For 21 point defects in crystals that contain arsenic, we calculated the distance to the site's neighbours and maximum gap near the Fermi level with PBEsol, using Quantum ESPRESSO 7.5. The results are collected in the table below.

```
crystal      crystal structure                                                                defect  mean distance to neighbours (Å)  max. gap near the Fermi level (eV)
Mg2AsCl                   P3m1  Se-doped, −1.2% biaxial strain in the (0001) plane, cell of 36 atoms                           2.5071                                 1.1
AlGa2As2P                   Pm                                            Be-doped, cell of 24 atoms                           2.2496                                 1.1
Sr4As2O                 I4/mmm                                            Ba-doped, cell of 35 atoms                           3.1286                                 1.1
Ga4AsP3                  P-43m                                            Ge-doped, cell of 32 atoms                           2.3900                                 1.0
B3As2P                    Imm2                                             S-doped, cell of 30 atoms                           1.9955                                 1.0
Al5InAs4P2                Pmm2                                            Si-doped, cell of 24 atoms                           2.4363                                 0.9
K4ZnAsP                    R3m                                            Cs-doped, cell of 28 atoms                           3.7259                                 0.8
B5As2P3                   Imm2                                             S-doped, cell of 30 atoms                           2.0020                                 0.8
AlGaAsP                   P3m1                                            Ge-doped, cell of 36 atoms                           2.4211                                 0.8
Al4As3P                   Pmm2   Ge-doped, −2.4% biaxial strain in the (001) plane, cell of 32 atoms                           2.4208                                 0.8
CoAsS                    P2_13                                            Se-doped, cell of 24 atoms                           2.3319                                 0.8
Al2Ga4AsP5                  Cm                                                                25% Sn                           2.5688                                 0.7
Al2SbAs                  P-4m2                                            Te-doped, cell of 32 atoms                           2.7465                                 0.7
B4SbAs3                     Cm                                                              8.33% Si                           2.0362                                 0.7
Al2AsP                     R3m                      25% Ge, −1.2% biaxial strain in the (0001) plane                           2.4379                                 0.5
Al2Ga2As3P                  Pm                                                              16.7% Si                           2.4124                                 0.5
Al2BAsP2                 I-4m2                                            Si-doped, cell of 30 atoms                           2.3627                                 0.5
BaZnAsF                 P4/nmm                                                                 25% O                           2.4788                                 0.5
Al3Ga4SbAs6              I-4m2                                                               16.7% C                           2.1211                                 0.4
Ga2In2AsP3                Pmm2                                                              8.33% Ge                           2.4955                                 0.3
Ga4In2As5P                Pmm2                                            Zn-doped, cell of 24 atoms                           2.4119                                 0.2
```

The distance to the site's neighbours ranges from 1.9955 Å for S-doped B3As2P to 3.7259 Å for Cs-doped K4ZnAsP. For these crystals, knowing the distance to the site's neighbours tells you little about the maximum gap near the Fermi level.